Results for crystals that contain oxygen: minimum direct gap and minimum optical phonon frequency

This memo collects calculated minimum direct gap and minimum optical phonon frequency for 10 crystals that contain oxygen. The calculations were run with RPBE in the unnamed plane-wave code.

```
crystal     structure  minimum direct gap (eV)  min. optical phonon at Γ (cm⁻¹)
LiAlO2           R-3m                      6.1                              219
CaSO4           F-43m                      4.8                              −38
ZrO2         I4_1/amd                      4.1                              131
ZrO2           Pca2_1                      4.0                              111
ZrO2         P4_2/mnm                      3.6                              109
BaTiO3            R3m                      3.4                              137
Li8Se3O         Pm-3m                      2.5                             −140
BaHfTiSnO6      F-43m                      2.5                             −137
BaCaHfTiO6      F-43m                      2.5                             −146
Li8Te3O         Pm-3m                      1.8                             −155
```

The minimum optical phonon frequency and the minimum direct gap mostly move in the same direction. A crystal with a higher minimum optical phonon frequency usually also has a larger minimum direct gap. One exception: BaTiO3 has a higher minimum optical phonon frequency than CaSO4 (137 cm⁻¹ against −38 cm⁻¹), while the minimum direct gap of BaTiO3 is smaller (3.4 eV against 4.8 eV). Of the crystals in the table, LiAlO2 has the highest minimum optical phonon frequency, at 219 cm⁻¹, and Li8Te3O has the lowest, at −155 cm⁻¹.

The phonon table lists imaginary frequencies as negative numbers. A structure with one or more of them is not stable in the form shown.